**Table of elastic constant C11 and Young's modulus for crystals that contain phosphorus**

For 10 crystals that contain phosphorus, elastic constant C11 and Young's modulus were computed at the PBE+D3(BJ) level with VASP, as listed below. Mean atomic mass needs no calculation. The formula fixes it.

\begin{tabular}{lrrr}
\hline
crystal & C11 (GPa) & mean atomic mass (u) & Young's modulus (GPa) \\
\hline
PI3 (R-3) & 25 & 102.92 & 17.8 \\
Zn2PI (R3m) & 97 & 72.16 & 34.4 \\
Zn2PBr (P3m1) & 94 & 60.41 & 38.9 \\
NaCdP (P6\_3mc) & 98 & 55.46 & 43.8 \\
CuAsPCl (P3m1) & 99 & 51.22 & 49.1 \\
HfPI (P3m1) & 101 & 112.12 & 59.7 \\
Be2PI (P3m1) & 146 & 43.97 & 63.7 \\
AlP (zinc blende) & 131 & 28.98 & 120.5 \\
WPBr (R3m) & 197 & 98.24 & 121.6 \\
GaBP2 (R3m) & 211 & 35.62 & 195.8 \\
\hline
\end{tabular}

Crystals with a higher elastic constant C11 mostly have a higher Young's modulus as well. The trend breaks for Zn2PI and Zn2PBr. Although the elastic constant C11 of Zn2PI is higher, at 97 GPa against 94 GPa, its Young's modulus of 34.4 GPa is lower than the 38.9 GPa of Zn2PBr. The elastic constant C11 is highest for GaBP2 at 211 GPa and lowest for PI3 at 25 GPa.